Calculations with rVV10 in Quantum ESPRESSO 7.5 gave the band gaps listed here. The table holds 12 crystals of two elements. The crystal structures were relaxed beforehand with PBE+D3(BJ). Unlike the other columns, the mean atomic mass is not computed. The formula gives it.

\begin{tabular}{lrrr}
\hline
crystal & structure & mean atomic mass (u) & band gap (eV) \\
\hline
NbSe2 & R-3m & 83.6 & 0.0 \\
ZrI4 & P2/c & 119.8 & 1.6 \\
WS2 & R3m & 82.7 & 0.9 \\
GaSe & P-6m2 & 74.3 & 0.6 \\
ScCl3 & R-3 & 37.8 & 3.6 \\
ZrSe2 & P4\_2/nmc & 83.1 & 0.4 \\
BiSe & rock salt & 144.0 & 0.0 \\
WS3 & ReO3 type & 70.0 & 0.0 \\
ZrSe2 & Pca2\_1 & 83.1 & 0.5 \\
ZrSe2 & P2\_1/c & 83.1 & 0.3 \\
WS3 & P6/mmm & 70.0 & 0.0 \\
Bi2Te3 & R-3m & 160.2 & 0.2 \\
\hline
\end{tabular}

Knowing the band gap of a crystal here does not help to guess its mean atomic mass.